Point defects in crystals that contain selenium and their calculated distance to the site's neighbours and change in volume per atom

The table lists the distance to the site's neighbours and change in volume per atom of 9 point defects in crystals that contain selenium. All values were calculated with vdW-DF3-opt2 in Quantum ESPRESSO.

| crystal | crystal structure | defect | mean distance to neighbours (Å) | change in volume (%) |
|---|---|---|---|---|
| Bi4As2Se3 | P-3m1 | Si-doped, cell of 36 atoms | 2.931 | -1.14 |
| Ge8Se7S | Pm | Br-doped, cell of 32 atoms | 2.903 | -0.54 |
| Zn5Cd2Se2S5 | R3m | 25% Sb | 2.681 | 1.24 |
| MoSe2 | P6_3/mmc | Sc-doped, cell of 24 atoms | 2.608 | 1.51 |
| AlCuSe2 | I-42d | 10% Ag | 2.598 | 1.27 |
| InSe | P-6m2 | Al-doped, cell of 32 atoms | 2.523 | -1.00 |
| GaCuSe2 | I-42d | Mo-doped, cell of 32 atoms | 2.417 | 2.26 |
| GaSe | P-6m2 | Cu-doped, cell of 32 atoms | 2.352 | -1.75 |
| PbSe2 | I4/mcm | S-doped, cell of 24 atoms | 2.273 | -0.82 |

The change in volume per atom and the distance to the site's neighbours do not appear to be related in any clear way in these data. The distance to the site's neighbours ranges from 2.273 Å for S-doped PbSe2 to 2.931 Å for Si-doped Bi4As2Se3.